## Computed formation energy, density and mean nearest-neighbour distance for crystals of space group I-4

Using PET-OMat-S as implemented in UPET, we obtain the formation energy, density and mean nearest-neighbour distance of 9 crystals of space group I-4, shown in the table.

```json
[
  {"crystal": "AlGaAg2S4", "formation energy (eV/atom)": -0.64, "density (g/cm³)": 4.184, "mean nearest-neighbour distance (Å)": 2.36},
  {"crystal": "Ga4SbAsP2", "formation energy (eV/atom)": -0.30, "density (g/cm³)": 4.723, "mean nearest-neighbour distance (Å)": 2.44},
  {"crystal": "ZrZnCu2S4", "formation energy (eV/atom)": -0.80, "density (g/cm³)": 4.225, "mean nearest-neighbour distance (Å)": 2.34},
  {"crystal": "Cu2GePbSe4", "formation energy (eV/atom)": -0.22, "density (g/cm³)": 5.760, "mean nearest-neighbour distance (Å)": 2.52},
  {"crystal": "CdAg2SiTe4", "formation energy (eV/atom)": -0.19, "density (g/cm³)": 5.542, "mean nearest-neighbour distance (Å)": 2.67},
  {"crystal": "Ag2SnPbSe4", "formation energy (eV/atom)": -0.28, "density (g/cm³)": 5.670, "mean nearest-neighbour distance (Å)": 2.67},
  {"crystal": "HfZnCu2S4", "formation energy (eV/atom)": -0.80, "density (g/cm³)": 5.151, "mean nearest-neighbour distance (Å)": 2.34},
  {"crystal": "Ge5SnPb4", "formation energy (eV/atom)": 0.21, "density (g/cm³)": 6.651, "mean nearest-neighbour distance (Å)": 2.74},
  {"crystal": "TiZnCu2S4", "formation energy (eV/atom)": -0.75, "density (g/cm³)": 3.974, "mean nearest-neighbour distance (Å)": 2.31}
]
```

Crystals with a higher formation energy tend to have a larger mean nearest-neighbour distance as well, although the trend is not strict. TiZnCu2S4 departs from this trend: its formation energy is higher than that of ZrZnCu2S4 (-0.75 eV/atom against -0.80 eV/atom), yet its mean nearest-neighbour distance is smaller (2.31 Å against 2.34 Å). The mean formation energy is -0.75 eV/atom among the 4 crystals that contain sulfur and -0.16 eV/atom among the others.